For 7 crystals that contain iodine, the band gap and maximum atomic spin moment were calculated with HSE06 using VASP 6.6.1, and the results are collected in the following table. Prior to the calculations reported here, each structure was relaxed with PBE. As for the mean atomic mass, it follows from the formula rather than from the calculations.

```
crystal    structure  mean atomic mass (u)  band gap (eV)  max. spin moment of an atom (μB)
VHI         P6_3/mmc                 59.62            0.0                              2.64
Mn2PI             Cm                 66.94            1.9                              4.27
K2ReI4Cl2     I4/mmm                 93.66            2.0                              2.69
K2ReI6         Fm-3m                113.98            2.0                              2.72
K2ReICl5        I4mm                 63.17            2.7                              2.65
KMnI3       P6_3/mmc                 94.95            3.7                              4.51
CsMnI3      P6_3/mmc                113.71            4.0                              4.53
```

In most cases, a crystal with a higher mean atomic mass also has a larger maximum atomic spin moment. K2ReI6 and KMnI3 run against this tendency: the mean atomic mass of K2ReI6 is higher (113.98 u against 94.95 u), yet its maximum atomic spin moment is smaller (2.72 μB against 4.51 μB). CsMnI3 has the largest maximum atomic spin moment in the table, 4.53 μB, and VHI the smallest maximum atomic spin moment, 2.64 μB. Close in mean atomic mass (93.66 u and 94.95 u), the crystals K2ReI4Cl2 and KMnI3 are far apart in maximum atomic spin moment, at 2.69 μB and 4.51 μB. Averaged over the 3 crystals that contain manganese, the maximum atomic spin moment is 4.44 μB. For the remaining crystals the mean is 2.67 μB.